Calculated minimum optical phonon frequency and elastic constant C44 of crystals of space group P-6m2 that contain sulfur

Listed are 9 crystals of space group P-6m2 that contain sulfur with their minimum optical phonon frequency and elastic constant C44, as calculated with PET-OMat-S+D3(BJ) in UPET. Mean atomic mass is fixed by the formula and needs no calculation.

| crystal | min. optical phonon at Γ (cm⁻¹) | C44 (GPa) | mean atomic mass (u) |
|---|---|---|---|
| GaTlSeS | 17.1 | 7.5 | 96.28 |
| WMo3S8 | 17.6 | 12.9 | 60.68 |
| La2Se2S | -58.5 | 6.4 | 93.56 |
| Sr3Se2S | 37.2 | 30.2 | 75.48 |
| WMo3Se2S6 | 17.7 | 15.2 | 68.50 |
| WMoTe2S2 | 30.6 | 21.1 | 99.85 |
| GaTlS2 | 20.1 | 9.2 | 84.56 |
| Ba3Se2S | 31.0 | 24.6 | 100.33 |
| GaInSeS | 19.4 | 8.5 | 73.89 |

La2Se2S has the lowest minimum optical phonon frequency (-58.5 cm⁻¹), and Sr3Se2S the highest (37.2 cm⁻¹). A higher minimum optical phonon frequency tends to go with a higher elastic constant C44. Although the minimum optical phonon frequency of GaTlS2 is higher than that of WMo3Se2S6 (20.1 cm⁻¹ against 17.7 cm⁻¹), its elastic constant C44 is lower (9.2 GPa against 15.2 GPa). GaInSeS and WMo3S8 also depart from the tendency: GaInSeS has the higher minimum optical phonon frequency (19.4 cm⁻¹ against 17.6 cm⁻¹), yet its elastic constant C44 is lower (8.5 GPa against 12.9 GPa). Any negative entry in the phonon frequency table stands for an imaginary frequency and marks the structure as not stable in this form.